The following table gives the density of states near the Fermi level and work function for 7 films that contain palladium. Every entry is the result of a PBE calculation performed with GPAW 26.7.0. Before these calculations, I relaxed the structures with a different method, PBEsol.

```
crystal,crystal structure,film,DOS within 0.2 eV of the Fermi level (states/eV per atom),work function (eV)
AuPdSn8(010),–,"12 Å, Sn at the surface",0.45,4.0
LiGaPd2(110),Heusler,10.5 Å,0.35,4.2
Li3Ga2Pd(010),–,"9 Å, Pd at the surface",0.49,4.3
Co3CuPd2(11-20),–,"8 Å, Cu at the surface",1.03,4.4
AgAu3Pd(100),–,"8 Å, Ag at the surface",0.36,4.4
PdPtSiGe(100),Pmn2_1,7.2 Å,0.39,4.7
AlPd(110),CsCl type,8.6 Å,0.40,4.7
```

The density of states near the Fermi level ranges from 0.35 states/eV per atom for LiGaPd2(110) to 1.03 states/eV per atom for Co3CuPd2(11-20). I have looked for a pattern linking density of states near the Fermi level and work function in these data and found none that is clear.